### Calculation of bulk modulus and elastic constant C44 for crystals of space group P3m1 that contain nitrogen

For 10 crystals of space group P3m1 that contain nitrogen, the bulk modulus and elastic constant C44 were calculated with PBEsol using SIESTA 5.4.2, and the values are given below.

```
crystal	bulk modulus (GPa)	C44 (GPa)
AlInSbN	69.24	20
Al2PN	111.43	47
AlGaPN	113.44	51
MgSnN2	114.11	44
MgGeN2	127.20	52
YGaN2	127.99	32
ScInN2	134.15	49
B2PN	219.31	166
GaBN2	246.37	127
TiNb2MoN4	334.24	235
```

The elastic constant C44 ranges from 20 GPa for AlInSbN to 235 GPa for TiNb2MoN4. A tendency is seen for the bulk modulus to rise with the elastic constant C44: a higher elastic constant C44 mostly goes with a higher bulk modulus. This tendency is not followed by AlGaPN and YGaN2. Although AlGaPN has the higher elastic constant C44 (51 GPa, compared with 32 GPa for YGaN2), its bulk modulus of 113.44 GPa is lower than the 127.99 GPa of YGaN2.